This section reports calculated ionisation energy, minimum direct gap and electron affinity for 13 films that contain aluminium. All values were obtained with SCAN as implemented in VASP. The geometries were taken from an earlier relaxation carried out with PBEsol.

| crystal | crystal structure | film | ionisation energy (eV) | minimum direct gap (eV) | electron affinity (eV) |
|---|---|---|---|---|---|
| Sc3Al2N5(001) | Immm | 7.6 Å | 3.244 | 0.660 | 2.6 |
| AlGa3AsP3(11-20) | R3m | 5.8 Å | 5.584 | 0.671 | 5.0 |
| Sc4AlN5(110) | C2/m | 8.8 Å | 3.325 | 1.047 | 2.3 |
| GaAlSb2(11-20) | R3m | 8.7 Å | 4.851 | 1.120 | 4.1 |
| AlIn2Sb3(11-20) | P3m1 | 9.1 Å | 4.813 | 1.151 | 3.9 |
| Al5InSeC3S2(10-10) | – | 10 Å, In at the surface | 4.679 | 1.176 | 3.5 |
| ScAlN2(110) | P4/mmm | 4.3 Å | 3.623 | 1.401 | 2.2 |
| Al2SbP(11-20) | R3m | 8.2 Å | 5.354 | 1.402 | 4.3 |
| Al4AsP3(010) | Cm | 9.8 Å | 5.891 | 1.415 | 4.7 |
| Al3Sb2P(110) | Cmc2_1 | 12.5 Å | 5.362 | 1.539 | 3.9 |
| Al2Ga2InP5(100) | Imm2 | 7.8 Å | 5.566 | 1.917 | 4.2 |
| AlAs(10-10) | wurtzite | 13.9 Å | 5.588 | 1.978 | 3.8 |
| AlCoO3(0001) | R-3 | 8.6 Å | 8.018 | 2.519 | 5.5 |

As a rule, the crystals whose minimum direct gap is larger are also those whose ionisation energy is higher. The tendency is not without exceptions. The tendency does not hold for ScAlN2(110) and AlGa3AsP3(11-20): with 1.401 eV the minimum direct gap of ScAlN2(110) is larger than the 0.671 eV of AlGa3AsP3(11-20), while the ionisation energy of ScAlN2(110), 3.623 eV, is lower than that of AlGa3AsP3(11-20), 5.584 eV.